Using PBE as implemented in CP2K, we computed the band gap and effective electron mass of 8 crystals of three elements. The table below summarizes these values. All structures had previously been relaxed with r2SCAN, a different method from the one used for the properties. The column for mean atomic mass is derived from each formula and does not depend on the calculations.

```
crystal   structure  band gap (eV)  mean atomic mass (u)  electron mass (mₑ)
Al3Sb2As         Cm           0.76                  66.6               0.106
MoTeO6       P4/mbm           0.36                  39.9               0.181
MgSiO3       P2_1/c           4.90                  20.1               0.421
Zr3HfSe8       Amm2           0.36                  90.3               0.568
HfSi2O6        C222           5.15                  36.7               0.584
TaAlO4         Cmmm           1.84                  45.3               0.872
ZrTi3O8        Immm           1.91                  30.2               0.980
Rb3NbO8       I-42m           2.87                  39.8               2.144
```

The mean atomic mass and the band gap largely run against each other, so a higher mean atomic mass mostly comes with a smaller band gap. The trend does not hold for Al3Sb2As and MoTeO6. Although the mean atomic mass of Al3Sb2As, 66.6 u, is higher than that of MoTeO6, 39.9 u, its band gap is larger, at 0.76 eV against 0.36 eV. With an almost equal mean atomic mass, 39.9 u for MoTeO6 and 39.8 u for Rb3NbO8, the two crystals still differ clearly in their band gap: 0.36 eV against 2.87 eV.